Defect formation energy and maximum atomic spin moment of point defects in crystals that contain germanium

The table contains 7 point defects in crystals that contain germanium together with their defect formation energy and maximum atomic spin moment, which were calculated with PBEsol in VASP.

<table>
<tr><th>crystal</th><th>crystal structure</th><th>defect</th><th>defect formation energy (eV)</th><th>max. spin moment of an atom (μB)</th></tr>
<tr><td>ZrSi3Ge2N8</td><td>Pm</td><td>N vacancy (site 1 of 8), cell of 41 atoms</td><td>3.6</td><td>0.2</td></tr>
<tr><td>V6GaGe</td><td>Pm-3</td><td>Ga-on-Ge antisite, cell of 32 atoms</td><td>0.7</td><td>0.1</td></tr>
<tr><td>Zr2SiGeO8</td><td>I-4</td><td>Zr vacancy (site 2 of 2), cell of 23 atoms</td><td>16.7</td><td>0.6</td></tr>
<tr><td>FeCo2Ge</td><td>Heusler</td><td>Fe-on-Co antisite, cell of 32 atoms</td><td>-0.2</td><td>2.8</td></tr>
<tr><td>MgGeO3</td><td>R-3</td><td>Mg vacancy, cell of 39 atoms</td><td>9.1</td><td>0.2</td></tr>
<tr><td>Zn2GeO4</td><td>I-42d</td><td>Zn vacancy, cell of 27 atoms</td><td>6.4</td><td>0.2</td></tr>
<tr><td>MgGeN2</td><td>R3m</td><td>N interstitial, cell of 29 atoms</td><td>2.7</td><td>0.3</td></tr>
</table>

The maximum atomic spin moment and the defect formation energy did not appear to be related in any clear way.

Only neutral defects were considered, with energies given relative to exchanging atoms with the pure elements.